## Lattice parameter a and formation energy of crystals of space group Pnc2 that contain oxygen

The lattice parameter a and formation energy of 11 crystals of space group Pnc2 that contain oxygen were calculated with MACE-MPA-0 in MACE and are tabulated below. The column for mean atomic mass reflects the formula alone, not the calculations.

<table>
<tr><th>crystal</th><th>a (Å)</th><th>mean atomic mass (u)</th><th>formation energy (eV/atom)</th></tr>
<tr><td>TaNbAl2O8</td><td>4.813</td><td>37.98</td><td>-3.002</td></tr>
<tr><td>SnSiO4</td><td>4.843</td><td>35.13</td><td>-2.165</td></tr>
<tr><td>TiGeO4</td><td>4.891</td><td>30.75</td><td>-2.443</td></tr>
<tr><td>Ti2TaNbO8</td><td>4.964</td><td>41.47</td><td>-2.961</td></tr>
<tr><td>GeSnO4</td><td>5.041</td><td>42.56</td><td>-1.744</td></tr>
<tr><td>Sc2TaNbO8</td><td>5.062</td><td>40.98</td><td>-3.208</td></tr>
<tr><td>TiNbO4</td><td>5.065</td><td>34.13</td><td>-2.878</td></tr>
<tr><td>ScTaO4</td><td>5.181</td><td>48.32</td><td>-3.353</td></tr>
<tr><td>Y2TaNbO8</td><td>5.228</td><td>48.30</td><td>-3.176</td></tr>
<tr><td>HfSnO4</td><td>5.260</td><td>60.20</td><td>-2.732</td></tr>
<tr><td>Y4S3O3</td><td>7.181</td><td>49.98</td><td>-2.713</td></tr>
</table>

The mean atomic mass broadly follows the lattice parameter a: crystals whose lattice parameter a is larger mostly have a higher mean atomic mass. The tendency does not hold for TiNbO4 and Ti2TaNbO8: the lattice parameter a of TiNbO4 is larger (5.065 Å against 4.964 Å), while its mean atomic mass is lower (34.13 u against 41.47 u). TiGeO4 and TaNbAl2O8 also depart from the tendency: TiGeO4 has the larger lattice parameter a (4.891 Å against 4.813 Å), yet its mean atomic mass is lower (30.75 u against 37.98 u). The lattice parameter a of ScTaO4 (5.181 Å) is close to that of HfSnO4 (5.260 Å), while the mean atomic mass is 48.32 u and 60.20 u respectively. TaNbAl2O8 has the smallest lattice parameter a (4.813 Å), and Y4S3O3 the largest (7.181 Å).